Below are the volume per atom, elastic constant C44 and elastic constant C11 of 15 crystals of four elements. They come from PBE calculations in CP2K 2026.2.

\begin{tabular}{lrrrr}
\hline
crystal & structure & volume per atom (Å³) & C44 (GPa) & C11 (GPa) \\
\hline
HfNbCN & P4/mmm & 11.42 & 144.5 & 544 \\
TaMnAlCo & F-43m & 13.08 & 127.0 & 378 \\
TaMnAlRh & F-43m & 14.13 & 117.8 & 376 \\
GaB2PN2 & P3m1 & 9.98 & 133.1 & 318 \\
HfNbPb2O6 & P4/mmm & 13.93 & 31.5 & 309 \\
Mg2HfGeO6 & R3 & 11.03 & 68.9 & 296 \\
LaTaGe2O8 & I-4m2 & 13.04 & 49.6 & 285 \\
Sr2TiSnO6 & Fm-3m & 13.22 & 90.5 & 272 \\
LuCo2SiGe & I4mm & 14.78 & 93.3 & 231 \\
GaTlAsP & R3m & 26.39 & 27.0 & 96 \\
AlTlSeS & P4/mmm & 23.26 & 17.5 & 89 \\
GaInSbAs & R3m & 30.28 & 22.9 & 86 \\
In4SbAs2P & I-42m & 30.63 & 32.5 & 69 \\
KLaTeS & R3m & 34.38 & 16.8 & 63 \\
LiCuBrF & R3m & 18.37 & 5.3 & 23 \\
\hline
\end{tabular}

A trend links the two properties. When the elastic constant C11 is higher, the elastic constant C44 is usually higher as well. An exception is HfNbPb2O6. Its elastic constant C11 of 309 GPa is higher than the 231 GPa of LuCo2SiGe. Its elastic constant C44 of 31.5 GPa is lower than the 93.3 GPa of LuCo2SiGe. The mean elastic constant C11 is 383 GPa among the 3 crystals that contain hafnium and 190 GPa among the remaining ones. HfNbCN has the highest elastic constant C11, 544 GPa. LiCuBrF has the lowest elastic constant C11, 23 GPa.